# Calculated formation energy and volume per atom of crystals of four elements

We calculated the formation energy and volume per atom of 13 crystals of four elements with r2SCAN, using VASP, and the results are listed below. The mean atomic mass column is not computed by the method. It is fixed by the formula of each crystal.

```
crystal       structure  formation energy (eV/atom)  volume per atom (Å³)  mean atomic mass (u)
Nb4VC2N3          P-6m2                       -0.83                 10.88                  48.9
Hf2TiCN2          P-3m1                       -1.72                 11.19                  74.1
InGaZnO4            R3m                       -1.90                 11.73                  44.8
MgZn4CdO6            Cm                       -1.76                 12.54                  41.2
NaFeSn2O6          C2/c                       -1.72                 13.84                  41.2
NiPt4Mo2Si5          Pm                       -0.48                 14.66                  97.6
InCuAgAu           Pmm2                       -0.01                 17.20                 120.8
Al2CuAuS4           I-4                       -0.85                 19.50                  55.3
Al4InAs4N           R3m                       -0.46                 21.23                  53.6
Al2In2AsP3          R3m                       -0.51                 23.61                  56.4
ZnPb2TeSe2        P-3m1                       -0.49                 27.24                 127.6
Ga4GeSb2Te           Cm                       -0.20                 27.89                  90.3
Ga2In4Sb3As3     Pmn2_1                       -0.28                 29.77                  99.1
```

On the whole, a higher formation energy goes with a larger volume per atom in this table. Expect some exceptions. Compare InCuAgAu with ZnPb2TeSe2: InCuAgAu has a higher formation energy (-0.01 eV/atom versus -0.49 eV/atom), and still its volume per atom of 17.20 Å³ is smaller than the 27.24 Å³ of ZnPb2TeSe2.

The volume per atom ranges from 10.88 Å³ for Nb4VC2N3 up to 29.77 Å³ for Ga2In4Sb3As3. Averaged over the 3 crystals that contain arsenic, the volume per atom is 24.87 Å³, compared with 16.67 Å³ for the rest.